# Calculated formation energy and density for crystals that contain platinum

Each row is one of 13 crystals that contain platinum, with its calculated formation energy and density. The method was MACE-MPA-0, and the program was MACE.

```
crystal	formation energy (eV/atom)	density (g/cm³)
CuPt3 (Cu3Au type)	-0.1036	18.32
CuPt (Cmmm)	-0.0957	15.12
VPt (CsCl type)	-0.2107	13.57
Fe3Ni5Pt4 (Pmmm)	-0.1852	13.24
ZnInCdPt (P4mm)	-0.1742	10.79
Ni4Pt4Ge3Sn5 (Pm)	-0.3899	10.55
MnFe2PtGe2 (P3m1)	-0.1589	10.30
BaPt3O6 (Cmmm)	-1.0652	10.16
Al2NiPt (P2_1)	-0.8403	9.36
La4CuPtO8 (Cmmm)	-2.7710	7.37
Na2Pt4Se3S3 (Cm)	-0.5934	7.26
LiSc2Pt (Heusler)	-0.7334	6.68
RbPt2S3 (R-3m)	-0.6878	6.25
```

The density of CuPt3 is the highest here, at 18.32 g/cm³. That of RbPt2S3 is the lowest, at 6.25 g/cm³. Crystals with a higher density tend to have a higher formation energy. Compare VPt with MnFe2PtGe2. The density is 13.57 g/cm³ for VPt and 10.30 g/cm³ for MnFe2PtGe2. The formation energy is −0.2107 eV/atom and −0.1589 eV/atom. So VPt has the higher density and yet the lower formation energy. Averaged over the 3 crystals that contain copper, the density is 13.60 g/cm³. Over all other crystals it is 9.82 g/cm³.